Films with (010) faces, calculated work function, density of states near the Fermi level, surface energy and maximum atomic spin moment

For 13 films with (010) faces, the work function, density of states near the Fermi level, surface energy and maximum atomic spin moment below were calculated with PBE using VASP 6.6.1.

```
crystal,crystal structure,film,work function (eV),DOS within 0.2 eV of the Fermi level (states/eV per atom),surface energy (J/m²),max. spin moment of an atom (μB)
TiRuO4(010),Cmmm,10.0 Å,5.7,0.48,0.574,1.2
VWO4(010),Cmmm,13.7 Å,5.1,0.48,0.701,1.8
Zn2CrTe3(010),Imm2,6.6 Å,4.9,0.65,0.258,3.6
Fe5Co(010),Cmmm,4.0 Å,4.8,1.05,2.325,2.7
MnFe2Co(010),Imm2,8.1 Å,4.7,1.13,2.335,3.2
FeNiB2(010),Amm2,4.4 Å,4.7,0.76,2.928,2.1
Ni2AgAu(010),C2/m,6.9 Å,4.6,1.13,1.161,0.6
Co2Rh(010),Immm,7.2 Å,4.6,1.39,2.289,1.9
AlCo(010),C2/m,3.9 Å,4.5,0.98,1.957,1.3
MnCoP(010),Pnma,3.4 Å,4.5,0.92,2.059,3.2
MnNiP(010),Pnma,3.4 Å,4.5,0.71,1.625,3.3
NbMn(010),Cmmm,4.5 Å,4.3,1.12,1.921,1.3
ScMnAu4(010),C2/m,3.6 Å,4.3,0.55,1.175,4.2
```

Across these crystals, maximum atomic spin moment and density of states near the Fermi level vary without a clear connection. Of the crystals, 5 contain manganese. Their mean maximum atomic spin moment is 3.0 μB, against 1.9 μB for the rest.